# Crystals of space group P4mm: volume per atom and elastic constant C11

For 9 crystals of space group P4mm, I calculated the volume per atom and elastic constant C11 with PET-OMAD-S, using UPET 0.3.1. The values are collected below.

| crystal | volume per atom (Å³) | C11 (GPa) |
|---|---|---|
| Zn2PbSbP | 24.6 | 57 |
| CaSc2Sn2 | 33.6 | 60 |
| CsLuScAsC | 29.9 | 68 |
| BaNbAg2Sb4 | 24.7 | 75 |
| CsSc2AsC | 28.4 | 78 |
| Cu2Ag2TeSe | 18.1 | 107 |
| AlAg2Pt2As | 16.8 | 144 |
| CrReO6 | 12.7 | 336 |
| ScAl2InN4 | 10.3 | 434 |

Zn2PbSbP shows the lowest elastic constant C11 (57 GPa), and ScAl2InN4 the highest (434 GPa). The elastic constant C11 and the volume per atom broadly move in opposite directions. Crystals with a higher elastic constant C11 mostly have a smaller volume per atom. An exception is CsLuScAsC: its elastic constant C11 (68 GPa) is higher than that of Zn2PbSbP (57 GPa), yet its volume per atom (29.9 Å³) is larger than that of Zn2PbSbP (24.6 Å³).